Values of elastic constant C33, mean nearest-neighbour distance and Young's modulus are given for 15 crystals of space group R-3m that contain oxygen. All were calculated with SevenNet-0 in SevenNet. Calculations of this kind do not show whether all of these crystals can be made. Some exist only on paper.

```
crystal     C33 (GPa)  mean nearest-neighbour distance (Å)  Young's modulus (GPa)
HfVO4          350.26                               2.0867                    223
ScZn2Al3O8     335.31                               1.9549                    211
Mg4ZnO5        271.73                               2.1295                    204
Mg2GaIn3O8     221.98                               2.0705                    141
CuPtO2         635.08                               1.9485                    141
Zr2NO          228.51                               2.2855                    134
MgGeO2         321.18                               2.1842                    113
KAsO2          126.37                               2.3297                    111
ScAuO2         365.34                               2.0901                     89
Sr2Ir3O8       119.22                               2.0942                     80
KBiO2           93.81                               2.5438                     79
Rb2Al2SO3       94.32                               2.2319                     74
KSbO2           94.05                               2.4819                     73
TlAgO2         200.33                               2.1566                     44
Au2ClO3        125.13                               2.2041                     29
```

Across the table, the Young's modulus ranges from 29 GPa for Au2ClO3 to 223 GPa for HfVO4. The table shows a tendency for the elastic constant C33 to be higher in crystals whose Young's modulus is higher. The tendency does not hold in every case. Compare Mg2GaIn3O8 and ScAuO2: the former has the higher Young's modulus (141 GPa against 89 GPa), but its elastic constant C33 is lower (221.98 GPa against 365.34 GPa). A further exception is KBiO2: its Young's modulus is higher than that of Au2ClO3 (79 GPa against 29 GPa), yet its elastic constant C33 is lower (93.81 GPa against 125.13 GPa). Along the series KAsO2 111 GPa, KSbO2 73 GPa, KBiO2 79 GPa, the Young's modulus does not change monotonically down the group.